For 10 films that contain zirconium, the table gives the band gap and ionisation energy as calculated with PBE0@PBE in GPAW 26.7.0. All crystal structures had been relaxed with another method, PBEsol, before these runs.

| crystal | crystal structure | film | band gap (eV) | ionisation energy (eV) |
|---|---|---|---|---|
| ZrO2(100) | Pca2_1 | 5.3 Å | 6.400 | 8.935 |
| Zr3Se2O4(001) | – | 8 Å, Se at the surface | 2.568 | 6.720 |
| ZrS2(010) | P2_1/c | 6.3 Å | 2.494 | 5.204 |
| ZrSiO4(110) | I4_1/amd | 9.4 Å | 7.153 | 9.489 |
| ZrHfO4(110) | I4_1/a | 5.4 Å | 5.493 | 6.819 |
| Zr3S2O4(001) | – | 8 Å, S at the surface | 3.401 | 7.679 |
| Zr4HfO10(100) | I4/m | 8.0 Å | 3.131 | 5.583 |
| BaSrZr2O6(100) | I-42m | 5.8 Å | 5.811 | 6.639 |
| ZrGeSeO3(001) | – | 10 Å, Se at the surface | 2.002 | 5.556 |
| Ca2ZrSnS6(010) | P2_1/c | 7.0 Å | 2.889 | 6.871 |

ZrSiO4(110) has the highest ionisation energy in the table, 9.489 eV, and ZrS2(010) the lowest ionisation energy, 5.204 eV. Where the band gap is larger, the ionisation energy is usually higher too. Compare BaSrZr2O6(100) and Ca2ZrSnS6(010): the band gap of BaSrZr2O6(100) is larger (5.811 eV against 2.889 eV), but its ionisation energy is lower (6.639 eV against 6.871 eV). Zr4HfO10(100) and Zr3Se2O4(001) are another exception: Zr4HfO10(100) has the larger band gap (3.131 eV against 2.568 eV), but its ionisation energy is lower (5.583 eV against 6.720 eV).